In the table below, 11 crystals that contain copper are listed together with their mean nearest-neighbour distance, density, formation energy and effective electron mass, which were calculated with r2SCAN using VASP.

```
crystal	mean nearest-neighbour distance (Å)	density (g/cm³)	formation energy (eV/atom)	electron mass (mₑ)
BaCuAgO2 (C2/c)	2.032	6.475	-1.43	1.28
Cu2GePbSe2S2 (C2)	2.375	5.763	-0.38	1.12
ScCuSe2 (I-42d)	2.475	4.558	-1.15	1.09
Sc4CuAg3O8 (R-3m)	2.034	5.296	-2.54	0.63
ZrZnCu2Se4 (I-4)	2.448	5.383	-0.77	0.59
KNb2CuO6 (R32)	2.060	5.369	-2.41	0.50
GaCuO2 (P6_3/mmc)	1.889	6.261	-1.54	0.48
GaInCu2O4 (C2/m)	1.902	6.312	-1.42	0.47
MgCuP (P4/nmm)	2.483	4.410	-0.49	0.47
Al2Cu2TeSeS2 (P1)	2.354	4.422	-0.75	0.23
AlCdCuHgSe4 (I-4)	2.474	5.942	-0.63	0.07
```

In this set, the formation energy is highest for Cu2GePbSe2S2 and lowest for Sc4CuAg3O8, with values of −0.38 eV/atom and −2.54 eV/atom. As a rule, the crystals with the larger mean nearest-neighbour distance are also those with the higher formation energy. This does not hold for ScCuSe2 and Cu2GePbSe2S2. The mean nearest-neighbour distance of ScCuSe2 is larger (2.475 Å against 2.375 Å), but its formation energy is lower (−1.15 eV/atom against −0.38 eV/atom). For the 5 crystals that contain oxygen, the mean formation energy is −1.87 eV/atom. For the remaining crystals it is −0.69 eV/atom.